Minimum direct gap, transverse speed of sound and isotopically pure lattice thermal conductivity at 300 K of crystals that contain barium

This table covers 9 crystals that contain barium. For each crystal it gives the minimum direct gap, transverse speed of sound and isotopically pure lattice thermal conductivity at 300 K. The values come from calculations with PBEsol, run in VASP.

| crystal | structure | minimum direct gap (eV) | transverse speed of sound (km/s) | lattice thermal conductivity at 300 K, single isotopes (W/(m K)) |
|---|---|---|---|---|
| Ba2TaAlO6 | Fm-3m | 3.57 | 3.8 | 9.2 |
| BaLiF3 | cubic perovskite | 6.61 | 3.0 | 2.8 |
| Ba2ZnWO6 | Fm-3m | 3.11 | 2.8 | 4.0 |
| BaSb2O6 | P-31m | 3.18 | 2.7 | 7.6 |
| BaCaLi2Sb2 | P-3m1 | 0.66 | 2.6 | 2.1 |
| Ba3SeS2 | P-3m1 | 2.05 | 2.3 | 4.1 |
| BaCa2Sb2 | P-3m1 | 1.42 | 2.1 | 2.7 |
| BaSe3 | P-42_1m | 1.02 | 2.0 | 1.1 |
| BaPdTe | I4_1md | 0.39 | 1.9 | 2.2 |

Ba2TaAlO6 has the highest transverse speed of sound in the table, at 3.8 km/s. BaPdTe has the lowest, at 1.9 km/s. Crystals with a larger minimum direct gap mostly have a higher transverse speed of sound as well.

BaCa2Sb2 and BaCaLi2Sb2 form an exception. BaCa2Sb2 has the larger minimum direct gap of the two, with 1.42 eV against 0.66 eV. Its transverse speed of sound, however, is lower, with 2.1 km/s against 2.6 km/s. Of the crystals in the table, 3 contain oxygen. For these, the transverse speed of sound averages 3.1 km/s. For the rest, it averages 2.3 km/s.